Crystals that contain lanthanum: computed volume per atom, density and formation energy

The table below covers 10 crystals that contain lanthanum. Its columns give the volume per atom, density and formation energy. None of these values was measured. They come from r2SCAN+D4 calculations in the unnamed code. No calculation is behind the mean atomic mass. You can read it off the formula.

| crystal | volume per atom (Å³) | density (g/cm³) | formation energy (eV/atom) | mean atomic mass (u) |
|---|---|---|---|---|
| LaH2 (fluorite) | 14.9 | 5.23 | −0.797 | 47 |
| LaN2 (I4/mmm) | 14.3 | 6.45 | −1.057 | 56 |
| LaSb (rock salt) | 35.0 | 6.18 | −1.534 | 130 |
| LaBiTeO2 (I4mm) | 21.1 | 8.00 | −2.155 | 101 |
| LaInO (P4/nmm) | 23.7 | 6.30 | −2.310 | 90 |
| LaCuO2 (R-3m) | 18.0 | 5.42 | −2.513 | 59 |
| LaO2 (I4/mmm) | 13.5 | 6.99 | −2.665 | 57 |
| LaInO3 (R-3c) | 14.0 | 7.17 | −2.815 | 60 |
| La2AlInO6 (R-3) | 12.4 | 6.93 | −3.223 | 52 |
| LaAlO3 (R-3c) | 10.8 | 6.56 | −3.682 | 43 |

LaH2 has the highest formation energy in the table, at −0.797 eV/atom. LaAlO3 has the lowest formation energy, at −3.682 eV/atom. Crystals with a higher formation energy tend to have a larger volume per atom as well. The tendency does not always hold. For LaH2 the formation energy is −0.797 eV/atom, for LaInO it is −2.310 eV/atom. The volume per atom of LaH2 is 14.9 Å³, which is smaller than the 23.7 Å³ of LaInO. LaN2 and LaBiTeO2 are another exception. LaN2 has the higher formation energy (−1.057 eV/atom against −2.155 eV/atom). Yet its volume per atom is smaller: 14.3 Å³ against 21.1 Å³. The mean formation energy is −2.766 eV/atom for the 7 crystals that contain oxygen. It is −1.129 eV/atom for all the others.